## Log entry: mean nearest-neighbour distance and surface energy of films that contain carbon

I calculated the mean nearest-neighbour distance and surface energy of 11 films that contain carbon with PET-MAD-S 1.6 in UPET, and the table below lists the results.

```
crystal         crystal structure    film  mean nearest-neighbour distance (Å)  surface energy (J/m²)
Hf2TaNbC4(110)             P4/mmm   6.8 Å                                 2.22                    1.7
Si2GeSnC2(100)              I-4m2   3.5 Å                                 1.95                    0.9
ZrTiCS(11-20)                 R3m   6.7 Å                                 2.22                    2.3
MoSiC2(11-20)                P3m1   7.8 Å                                 1.89                    1.9
NbC(001)                rock salt  13.3 Å                                 2.18                    1.4
ZrTa2C3(10-10)              P-3m1  11.1 Å                                 2.12                    3.9
ZrTaC2(110)                P4/mmm   6.9 Å                                 2.23                    1.7
ZrHfC2(11-20)                R-3m   8.2 Å                                 2.25                    3.7
CaAl2C2(110)                 P2/m   5.0 Å                                 2.04                    0.4
ScNbC2(11-20)                R-3m   6.4 Å                                 2.09                    2.9
Ti4C3N(11-20)                R-3m   6.1 Å                                 2.00                    3.6
```

I get the smallest mean nearest-neighbour distance for MoSiC2(11-20) (1.89 Å) and the largest mean nearest-neighbour distance for ZrHfC2(11-20) (2.25 Å). I find no clear relation between the surface energy and the mean nearest-neighbour distance in this table.